The table below lists 8 crystals of two elements with their density and volume per atom. All of these values come from PBE calculations run in VASP 6.6.1.

| crystal | structure | density (g/cm³) | volume per atom (Å³) |
|---|---|---|---|
| VIr3 | Cu3Au type | 18.5 | 14.1 |
| MoSb5 | P-6m2 | 7.7 | 25.4 |
| Hg2Ge3 | Pm-3m | 7.1 | 29.1 |
| SnTe5 | F-43m | 6.8 | 30.6 |
| CuI3 | Pm-3n | 6.0 | 30.9 |
| Mo2Si5 | P6_3/mmc | 5.6 | 14.1 |
| Rb3Ru | P6/mmm | 3.5 | 42.5 |
| Mg4S | I4/mcm | 0.9 | 45.7 |

The volume per atom and the density mostly pull in opposite directions here. Where the volume per atom is larger, the density is usually lower. Hg2Ge3 and Mo2Si5 go against the trend. Hg2Ge3 has the larger volume per atom of the two (29.1 Å³ versus 14.1 Å³), but its density of 7.1 g/cm³ is higher than the 5.6 g/cm³ we get for Mo2Si5. The mean atomic mass of Hg2Ge3 is 124 u, against 47 u for Mo2Si5. That is why Hg2Ge3 is denser even though its atoms take up more room, since density is just mean atomic mass divided by volume per atom.